The table lists 9 crystals that contain silicon with their formation energy, density of states near the Fermi level, density and volume per atom, all calculated with r2SCAN+rVV10 in the unnamed code.

```
crystal	formation energy (eV/atom)	DOS within 0.2 eV of the Fermi level (states/eV per atom)	density (g/cm³)	volume per atom (Å³)
Pd4SiGe (P-6m2)	-0.4417	0.436	10.15	14.347
PtRu3Si3Ge (Pm)	-0.5631	0.433	9.74	13.964
HfTiSi2Ge2 (F222)	-0.4539	0.327	7.51	15.762
HfSi2C3 (P3m1)	0.4123	0.281	6.59	11.371
ZrSiGe (F222)	-0.5562	0.311	6.18	17.197
ScPdSi (P-62m)	-1.0288	0.522	6.13	16.216
TiCoSi (P-62m)	-0.7580	0.642	5.91	12.631
TiSiGe (F222)	-0.4758	0.340	5.56	14.785
NiPdSi4 (R-3m)	-0.2311	0.314	5.32	14.434
```

The formation energy is highest for HfSi2C3 (0.4123 eV/atom) and lowest for ScPdSi (-1.0288 eV/atom). Crystals with a higher density of states near the Fermi level mostly have a lower formation energy, though not in every case. One case against the tendency: Pd4SiGe has a density of states near the Fermi level of 0.436 states/eV per atom and ZrSiGe one of 0.311 states/eV per atom, but the formation energy of Pd4SiGe (-0.4417 eV/atom) is higher than that of ZrSiGe (-0.5562 eV/atom).